**Calculated values of density and lattice parameter a for crystals of space group Pmm2 that contain tin**

We calculated the density and lattice parameter a of 7 crystals of space group Pmm2 that contain tin with rSCAN in VASP 6.6.1. The table reports the results. The column of mean atomic masses is taken from the formulas rather than computed.

```
crystal    density (g/cm³)  mean atomic mass (u)   a (Å)
Ag3Pd3Sn2           10.606                   110  4.6949
GeSnPb3C3            8.438                   106  3.7907
HgSnTeSe             7.472                   131  4.4314
Nb3GeSnC3            6.202                    63  3.4919
V3GeSnC3             5.420                    48  3.3488
Si3GeSn4             4.754                    79  4.2473
Si7Sn                3.021                    39  3.9365
```

The lattice parameter a ranges from 3.3488 Å for V3GeSnC3 to 4.6949 Å for Ag3Pd3Sn2. Where the mean atomic mass is higher, the lattice parameter a is usually larger too. Nb3GeSnC3 and Si7Sn form an exception. The mean atomic mass of Nb3GeSnC3 (63 u) is higher than that of Si7Sn (39 u). Even so, the lattice parameter a of Nb3GeSnC3 (3.4919 Å) is smaller than that of Si7Sn (3.9365 Å). For the 3 crystals that contain carbon, the mean lattice parameter a is 3.5438 Å. It is 4.3275 Å for all other crystals.